We calculate the effective electron mass and minimum direct gap of 16 crystals that contain silicon with r2SCAN in VASP, and the table below gives the results. We add the mean atomic mass from the formula. It is not a result of the calculations.

\begin{tabular}{lrrrr}
\hline
crystal & structure & mean atomic mass (u) & electron mass (mₑ) & minimum direct gap (eV) \\
\hline
Si4Ge5Sn & I-4m2 & 59.42 & 0.285 & 0.445 \\
ZrSi2C3 & I-4m2 & 30.57 & 0.292 & 0.551 \\
Ge2SiN4 & Cc & 32.77 & 0.305 & 3.264 \\
CdSiGeSnO7 & P1 & 40.35 & 0.323 & 3.226 \\
CaSiO3 & cubic perovskite & 23.23 & 0.384 & 5.882 \\
Al2SiO5 & Pnma & 20.26 & 0.427 & 6.139 \\
NaAlSi2O6 & C2/c & 20.21 & 0.439 & 6.357 \\
Na3SiH7 & P4/mbm & 9.46 & 0.513 & 2.954 \\
Si2PN3 & P2\_1 & 21.53 & 0.543 & 2.748 \\
Hf2SiSnO8 & I-4m2 & 52.65 & 0.583 & 4.179 \\
SiO2 & I4/mmm & 20.03 & 0.615 & 6.073 \\
Ca2SiSnP4 & I-4 & 43.86 & 0.630 & 2.187 \\
La4SiO8 & C2/m & 54.75 & 0.633 & 3.224 \\
HfSiO4 & Fmmm & 45.10 & 0.759 & 4.834 \\
TiSiC2 & Pmc2\_1 & 24.99 & 0.955 & 0.879 \\
TiSiO4 & P-3m1 & 23.32 & 1.284 & 3.726 \\
\hline
\end{tabular}

Of all entries, TiSiO4 shows the largest effective electron mass (1.284 mₑ) and Si4Ge5Sn the smallest effective electron mass (0.285 mₑ). No clear tendency connects effective electron mass and minimum direct gap in the table. We split the table into the 3 crystals that contain germanium and the others. The mean effective electron mass is 0.304 mₑ for the first group and 0.620 mₑ for the second.